The table below lists the surface energy and mean nearest-neighbour distance of 16 films with (100) faces, all calculated with MACE-MPA-0 in MACE 0.3.16.

| crystal | crystal structure | film | surface energy (J/m²) | mean nearest-neighbour distance (Å) |
|---|---|---|---|---|
| Ba3Al2Si2(100) | Immm | 8.5 Å | 0.6 | 2.8740 |
| LaScSi(100) | I4/mmm | 8.7 Å | 1.0 | 2.8726 |
| NiCu2Sn(100) | Pmn2_1 | 8.5 Å | 0.9 | 2.5948 |
| MoSiGe(100) | I4mm | 11.5 Å | 2.1 | 2.5807 |
| LaRhSi3(100) | I4mm | 4.2 Å | 1.1 | 2.5217 |
| Fe3Ni2Pt(100) | C2/m | 7.7 Å | 2.3 | 2.4834 |
| CrFeAs(100) | P4/nmm | 8.9 Å | 1.4 | 2.4419 |
| CoGe(100) | C2/m | 11.6 Å | 1.7 | 2.3789 |
| Co2NiSi6(100) | I4/mmm | 7.6 Å | 1.5 | 2.3018 |
| NiSi(100) | Pnma | 10.3 Å | 2.0 | 2.2899 |
| SrHfO3(100) | I4/mcm | 11.6 Å | 1.2 | 2.1359 |
| Mg3Zn2O5(100) | C2/m | 13.0 Å | 2.2 | 2.0411 |
| Sc2Al3GaN6(100) | C2/m | 4.5 Å | 2.4 | 2.0313 |
| GaInO3(100) | C2/m | 6.5 Å | 0.4 | 1.9371 |
| BaSeO4(100) | Pnma | 4.6 Å | 0.4 | 1.8553 |
| TiGeO4(100) | I-4m2 | 7.4 Å | 0.7 | 1.8459 |

Looking down the column, Ba3Al2Si2(100) has the largest mean nearest-neighbour distance in the table (2.8740 Å), while TiGeO4(100) has the smallest (1.8459 Å). It is worth checking whether mean nearest-neighbour distance and surface energy are related. For these crystals, no clear link can be seen. Look at NiCu2Sn(100) next to MoSiGe(100). Both have about the same mean nearest-neighbour distance (2.5948 Å against 2.5807 Å), but the surface energy is 0.9 J/m² for NiCu2Sn(100) and 2.1 J/m² for MoSiGe(100).